### Effective electron mass, band gap and density of crystals that contain aluminium

The following table gives the effective electron mass, band gap and density of 13 crystals that contain aluminium. The values are results of RPBE calculations carried out in VASP. The column of mean atomic mass derives from the formula alone, not from the calculations.

```
crystal             electron mass (mₑ)  mean atomic mass (u)  band gap (eV)  density (g/cm³)
CaTiAl2O6 (I-42m)                1.420                 23.79           1.32             3.92
AlBP2 (P3m1)                     0.297                 24.93           0.59             2.52
SrTiAl2O6 (I-42m)                1.499                 28.54           1.34             4.51
ScZnAlC2 (P-4m2)                 0.209                 32.27           0.61             3.85
BaTiAl2O6 (I-42m)                1.655                 33.52           1.48             4.90
ScAl2InN4 (R3m)                  0.582                 33.72           1.59             5.29
TiAl2PbO6 (I-42m)                1.638                 40.50           1.05             6.27
SrHfAl2O6 (R32)                  0.611                 41.61           3.64             6.43
Al4As3P (Pmm2)                   0.318                 45.46           1.46             3.24
AlBSbP (P3m1)                    0.270                 47.63           0.74             3.92
HfAl2PbO6 (P4/mmm)               0.514                 53.56           2.22             8.36
Al5InAs6 (P31m)                  0.092                 58.27           1.31             3.87
AlInAsP (Pmm2)                   0.083                 61.92           0.85             4.04
```

On the whole, the band gap is larger where the density is higher. AlInAsP and Al4As3P do not fit the pattern. With 4.04 g/cm³, AlInAsP has a higher density than Al4As3P with 3.24 g/cm³, yet the band gap of AlInAsP (0.85 eV) is smaller than that of Al4As3P (1.46 eV). Whether all of these crystals can actually be made is not established by calculations of this kind, and some exist only as theoretical structures.